We calculated the density of states near the Fermi level and Fermi velocity of 18 crystals of space group P4/mmm with PW91. The calculations were run in FLEUR MaX-R8.1, and the results are collected in the table below. The crystal structures were relaxed beforehand with PBE, a different method from the one used for the values here. The mean atomic mass is given from the formula of each crystal. No calculation of the structure enters it.

| crystal | mean atomic mass (u) | DOS within 0.2 eV of the Fermi level (states/eV per atom) | mean Fermi velocity (×10⁵ m/s) |
|---|---|---|---|
| FeCo3 | 58 | 1.07 | 3.095 |
| TiAl | 37 | 0.89 | 3.721 |
| AlFeNi2 | 50 | 0.80 | 3.144 |
| FeNi2Mo | 67 | 0.80 | 3.381 |
| CaCoO2 | 33 | 0.77 | 2.663 |
| MnFeNi2 | 57 | 0.76 | 3.432 |
| MnAl2Ni | 42 | 0.45 | 4.392 |
| MnAl2Ag | 54 | 0.45 | 4.311 |
| In2TeSe | 109 | 0.45 | 8.257 |
| MnAl2Cu | 43 | 0.41 | 4.582 |
| YHfRu2 | 117 | 0.41 | 6.854 |
| TaWC2 | 97 | 0.41 | 8.244 |
| MgIn | 70 | 0.41 | 12.528 |
| Al2CoCu | 44 | 0.39 | 5.472 |
| InCu | 89 | 0.36 | 11.185 |
| TiInCN | 47 | 0.33 | 5.138 |
| InCuPt2 | 142 | 0.27 | 5.728 |
| ZrInCN | 58 | 0.21 | 7.337 |

The Fermi velocity ranges from 2.663 ×10⁵ m/s for CaCoO2 to 12.528 ×10⁵ m/s for MgIn. Broadly, the Fermi velocity moves against the density of states near the Fermi level: a higher density of states near the Fermi level mostly goes with a lower Fermi velocity.

In2TeSe and TiInCN show an exception. The density of states near the Fermi level is higher for In2TeSe (0.45 states/eV per atom, against 0.33 states/eV per atom for TiInCN), yet the Fermi velocity of In2TeSe is higher: 8.257 ×10⁵ m/s against 5.138 ×10⁵ m/s. The 6 crystals that contain indium have a mean Fermi velocity of 8.362 ×10⁵ m/s. For the others the mean is 4.441 ×10⁵ m/s.